## Outward shift of the neighbours and maximum shift of a host atom for a set of germanium vacancies in crystals that contain germanium

The following table contains calculated values of the outward shift of the neighbours and maximum shift of a host atom for 9 germanium vacancies in crystals that contain germanium. The calculations were carried out in SevenNet with SevenNet-0.

\begin{tabular}{lrrrr}
\hline
crystal & crystal structure & defect & mean outward shift of neighbours (Å) & max. shift of a host atom (Å) \\
\hline
Ge3N4 & I-43d & Ge vacancy, cell of 27 atoms & 0.04 & 0.1 \\
Si3Ge2SnN8 & C2 & Ge vacancy, cell of 27 atoms & 0.13 & 0.3 \\
Si13Ge3 & Cm & Ge vacancy (site 3 of 3), cell of 31 atoms & -0.23 & 0.3 \\
Si3Ge & R3m & Ge vacancy, cell of 63 atoms & -0.33 & 0.4 \\
Si7Ge3 & R3m & Ge vacancy (site 3 of 3), cell of 29 atoms & -0.32 & 0.4 \\
TiGeO4 & Cmmm & Ge vacancy, cell of 23 atoms & 0.21 & 0.4 \\
Si3Ge2SnC2 & P3m1 & Ge vacancy (site 2 of 2), cell of 31 atoms & -0.38 & 0.5 \\
Si4Ge4SnC & Cm & Ge vacancy (site 4 of 4), cell of 29 atoms & -0.54 & 1.0 \\
Si5Ge3 & Cm & Ge vacancy (site 1 of 3), cell of 31 atoms & -0.64 & 2.2 \\
\hline
\end{tabular}

In this set, the maximum shift of a host atom is largest for the Ge vacancy in Si5Ge3 and smallest for the Ge vacancy in Ge3N4, with values of 2.2 Å and 0.1 Å. A larger outward shift of the neighbours tends to go with a smaller maximum shift of a host atom in this table. The Ge vacancy in TiGeO4 and the Ge vacancy in Si13Ge3 run against this tendency. Although the Ge vacancy in TiGeO4 has the larger outward shift of the neighbours (0.21 Å, compared with -0.23 Å for the Ge vacancy in Si13Ge3), its maximum shift of a host atom of 0.4 Å is larger than the 0.3 Å of the Ge vacancy in Si13Ge3.